### Films that contain cobalt: work function, surface energy and density of states near the Fermi level

All work function, surface energy and density of states near the Fermi level values in the following table come from PBEsol calculations in SIESTA. The table covers 10 films that contain cobalt.

```
crystal             crystal structure    film  work function (eV)  surface energy (J/m²)  DOS within 0.2 eV of the Fermi level (states/eV per atom)
CoNi3(100)                     I4/mmm   6.9 Å                4.53                    3.1                                                        1.5
CaCo2Si2(100)                  I4/mmm  11.5 Å                3.81                    2.1                                                        0.6
Ti2Co2NiSi4(11-20)               P3m1   7.5 Å                4.11                    2.1                                                        0.7
CoNi(110)                      P4/mmm   8.6 Å                4.48                    3.2                                                        1.3
LaCoO3(11-20)                    R-3c  10.8 Å                4.78                    1.4                                                        0.7
NaCoO2(010)                      Pmmn   4.3 Å                3.48                    0.4                                                        0.5
CoNi2(100)                       C2/m  12.0 Å                5.09                    2.8                                                        1.3
CoCu(001)                        P2/m  14.2 Å                5.03                    2.3                                                        0.9
Al2CoCu(100)                   Pmn2_1   4.1 Å                4.46                    1.8                                                        0.6
MnCoP(010)                       Pnma   3.4 Å                4.47                    2.6                                                        0.9
```

Crystals with a higher density of states near the Fermi level mostly have a larger work function as well. Not every pair fits. The work function of CoNi3(100) is smaller than that of CoCu(001) (4.53 eV against 5.03 eV), although the density of states near the Fermi level of CoNi3(100) is higher (1.5 states/eV per atom against 0.9 states/eV per atom). CoNi(110) and LaCoO3(11-20) do not follow the tendency either: CoNi(110) has the higher density of states near the Fermi level (1.3 states/eV per atom against 0.7 states/eV per atom), yet its work function is smaller (4.48 eV against 4.78 eV). No crystal in the table has a work function above that of CoNi2(100) (5.09 eV) or below that of NaCoO2(010) (3.48 eV).